### Crystals of space group Cm: maximum atomic spin moment and mean nearest-neighbour distance

The table lists maximum atomic spin moment and mean nearest-neighbour distance for 11 crystals of space group Cm, calculated with PBEsol in the unnamed code. Mean atomic mass is given for reference and is fixed by the formula of each crystal.

\begin{tabular}{lrrr}
\hline
crystal & mean atomic mass (u) & max. spin moment of an atom (μB) & mean nearest-neighbour distance (Å) \\
\hline
Cs4Fe2S5 & 73.1 & 2.9 & 2.60 \\
Co3PtRh2 & 96.3 & 1.9 & 2.53 \\
Fe4CoNiPt2 & 91.4 & 2.8 & 2.48 \\
InCo2Cu & 74.1 & 1.5 & 2.48 \\
Nb3Co6CuW3 & 96.0 & 0.1 & 2.47 \\
Co2CuAg & 72.3 & 1.7 & 2.46 \\
Hf2CoNi2PtSi4 & 84.1 & 0.2 & 2.37 \\
TaCrN2 & 65.2 & 1.6 & 2.06 \\
MgCoSn2O4 & 48.1 & 2.0 & 2.05 \\
Ti3CrAlN5 & 29.3 & 1.2 & 2.01 \\
Ti3VO8 & 26.9 & 0.7 & 1.84 \\
\hline
\end{tabular}

Where the mean atomic mass is higher, the mean nearest-neighbour distance is usually larger too. Nb3Co6CuW3 and Cs4Fe2S5 do not follow this tendency. Nb3Co6CuW3 has the higher mean atomic mass (96.0 u against 73.1 u), but its mean nearest-neighbour distance is smaller (2.47 Å against 2.60 Å). The mean nearest-neighbour distance ranges from 1.84 Å for Ti3VO8 to 2.60 Å for Cs4Fe2S5.